### Distance to the site's neighbours and change in volume per atom of scandium-doped crystals

This table covers 9 scandium-doped crystals. Its columns give the distance to the site's neighbours and change in volume per atom, computed with PET-OMAD-S using UPET 0.3.1.

| crystal | crystal structure | defect | mean distance to neighbours (Å) | change in volume (%) |
|---|---|---|---|---|
| Hf2GeSnO8 | Immm | Sc-doped, cell of 36 atoms | 2.0889 | 0.090 |
| ZrNbF6 | Fm-3m | Sc-doped, cell of 32 atoms | 2.0572 | −1.329 |
| HfB2 | P6/mmm | Sc-doped, cell of 24 atoms | 2.4943 | −0.037 |
| Sr3Ti2NbO9 | P4/mmm | Sc-doped, cell of 30 atoms | 2.7093 | −1.174 |
| Al2GaInN4 | R3m | Sc-doped, cell of 32 atoms | 2.0424 | −0.797 |
| NbSiC2 | P6_3mc | Sc-doped, cell of 32 atoms | 2.1539 | 0.721 |
| CaHfAs2 | R-3m | Sc-doped, −0.5% biaxial strain in the (0001) plane, cell of 28 atoms | 2.7250 | 0.190 |
| HfCo2Si2 | I4/mmm | Sc-doped, −1.5% biaxial strain in the (001) plane, cell of 25 atoms | 2.9357 | 0.083 |
| Ca3As2P | P-62m | Sc-doped, cell of 36 atoms | 2.7979 | −1.635 |

Sc-doped HfCo2Si2 has the largest distance to the site's neighbours here, 2.9357 Å. Sc-doped Al2GaInN4 has the smallest, 2.0424 Å. Now compare the distance to the site's neighbours with the change in volume per atom. In this table there is no clear relation between them. Sc-doped Hf2GeSnO8 and Sc-doped ZrNbF6 almost match in distance to the site's neighbours: 2.0889 Å against 2.0572 Å. In change in volume per atom they differ clearly: 0.090 % against −1.329 %.